**Values of mean nearest-neighbour distance, band gap and formation energy for crystals that contain sulfur**

The following table covers 15 crystals that contain sulfur. It shows their calculated mean nearest-neighbour distance, band gap and formation energy, obtained with r2SCAN in VASP.

```
crystal             mean nearest-neighbour distance (Å)  band gap (eV)  formation energy (eV/atom)
Co2CuS4 (spinel)                                   2.24            0.0                       -0.53
Hf2SN2 (P-3m1)                                     2.25            1.2                       -2.06
AlGaIn2S6 (P1)                                     2.28            2.0                       -0.88
Cu2ZnSnS4 (Pmn2_1)                                 2.32            0.4                       -0.58
Zn3SeS2 (Imm2)                                     2.35            2.3                       -0.93
BeCd5SeS5 (Cm)                                     2.41            1.7                       -0.80
Na2GaInS4 (I-4)                                    2.43            2.9                       -1.11
ZrSiS4 (R-3m)                                      2.45            0.0                       -0.60
SnSeS (P4/mbm)                                     2.51            0.0                       -0.19
K2S3 (Cmc2_1)                                      2.51            1.6                       -0.97
ZnPb3Se2S2 (Cm)                                    2.57            1.2                       -0.59
Mg5Te2Se2S (Imm2)                                  2.60            2.6                       -1.31
K2Y2S3O (Pm)                                       2.65            2.7                       -2.35
Mg2Cd2Te3S (Pmm2)                                  2.65            1.6                       -0.89
Cd3TeS2 (C2/m)                                     2.71            0.0                       -0.56
```

Compare the columns for band gap and formation energy. Where the band gap is larger, the formation energy is mostly lower. Not every pair fits. Compare AlGaIn2S6 (band gap 2.0 eV, formation energy -0.88 eV/atom) with Hf2SN2 (band gap 1.2 eV, formation energy -2.06 eV/atom). The band gap is larger for AlGaIn2S6, and yet the formation energy is higher.